Below you will find 8 crystals that contain germanium, together with their mean nearest-neighbour distance and density. These numbers were calculated using CP2K 2026.2 and PBE+D3(BJ).

```json
[
  {"crystal": "SrInGe", "structure": "Pnma", "mean nearest-neighbour distance (Å)": 2.98, "density (g/cm³)": 5.70},
  {"crystal": "Mg4GeBr4", "structure": "P-43m", "mean nearest-neighbour distance (Å)": 2.73, "density (g/cm³)": 3.10},
  {"crystal": "Ca6SiGeO2", "structure": "Imm2", "mean nearest-neighbour distance (Å)": 2.50, "density (g/cm³)": 2.98},
  {"crystal": "Si7GeSn4", "structure": "Cm", "mean nearest-neighbour distance (Å)": 2.44, "density (g/cm³)": 4.14},
  {"crystal": "SiGe3", "structure": "P3m1", "mean nearest-neighbour distance (Å)": 2.43, "density (g/cm³)": 4.58},
  {"crystal": "Cd5Ge3H", "structure": "I4/mcm", "mean nearest-neighbour distance (Å)": 2.42, "density (g/cm³)": 7.27},
  {"crystal": "MgGeO2", "structure": "P2_1/m", "mean nearest-neighbour distance (Å)": 1.96, "density (g/cm³)": 3.87},
  {"crystal": "Si2GeO6", "structure": "C2", "mean nearest-neighbour distance (Å)": 1.64, "density (g/cm³)": 3.21}
]
```

Sorting the table by mean nearest-neighbour distance does not put the density into any recognisable order. Compare Si7GeSn4 with Cd5Ge3H. Their mean nearest-neighbour distance is almost identical, at 2.44 Å and 2.42 Å, yet the density is 4.14 g/cm³ for Si7GeSn4 and 7.27 g/cm³ for Cd5Ge3H.